Formation energy and lattice parameter a of crystals of space group P-4

Calculations with MACE-MPA-0+D3(BJ) in MACE gave the formation energy and lattice parameter a listed here for 6 crystals of space group P-4. No calculation is needed for the mean atomic mass, which follows from the formula.

```
crystal        formation energy (eV/atom)  mean atomic mass (u)   a (Å)
La2Y2Sc3AlO12                       -3.63                    40  5.5398
La2Y2ScAl3O12                       -3.57                    39  5.3703
Zn4Si3GeN8                          -0.78                    33  4.5028
Zn4Si3GeP8                          -0.28                    42  5.4289
Zn4Si3GeAs8                         -0.15                    64  5.6623
Zn4Si3GeSb8                          0.09                    87  6.0693
```

Zn4Si3GeSb8 has the largest lattice parameter a, 6.0693 Å, while Zn4Si3GeN8 has the smallest, 4.5028 Å. Across the table, the lattice parameter a tends to be larger in crystals whose mean atomic mass is higher. Zn4Si3GeP8 departs from this pattern relative to La2Y2Sc3AlO12. Its mean atomic mass is higher, 42 u against 40 u, while its lattice parameter a is smaller, 5.4289 Å against 5.5398 Å.